Below are mean nearest-neighbour distance and surface energy of 8 films that contain aluminium. All values were calculated with MACE-MPA-0 in MACE 0.3.16.

| crystal | crystal structure | film | mean nearest-neighbour distance (Å) | surface energy (J/m²) |
|---|---|---|---|---|
| Al2AsN(010) | Cm | 3.6 Å | 1.9700 | 0.423 |
| ScAlN2(001) | I4_1/amd | 4.2 Å | 2.0528 | 1.214 |
| Al4GaAsP4(010) | Cm | 3.9 Å | 2.3294 | 0.706 |
| Al3Ni2Cu(010) | Cmmm | 18.4 Å | 2.4839 | 1.464 |
| AlGa2SbAs2(100) | I-4m2 | 6.3 Å | 2.4907 | 0.515 |
| AlCu(11-20) | R-3m | 9.6 Å | 2.5654 | 1.078 |
| NbAlRu2(110) | P4/mmm | 6.5 Å | 2.6390 | 2.099 |
| Zr3Al(111) | Cu3Au type | 5.1 Å | 2.9483 | 1.505 |

Crystals with a higher surface energy mostly have a larger mean nearest-neighbour distance, with some exceptions. ScAlN2(001) and AlGa2SbAs2(100) go against this: ScAlN2(001) has the higher surface energy (1.214 J/m² against 0.515 J/m²) but the smaller mean nearest-neighbour distance (2.0528 Å against 2.4907 Å). Al3Ni2Cu(010) and AlCu(11-20) give another counterexample. The surface energy of Al3Ni2Cu(010), 1.464 J/m², is higher than the 1.078 J/m² of AlCu(11-20), while the mean nearest-neighbour distance of Al3Ni2Cu(010), 2.4839 Å, is smaller than the 2.5654 Å of AlCu(11-20).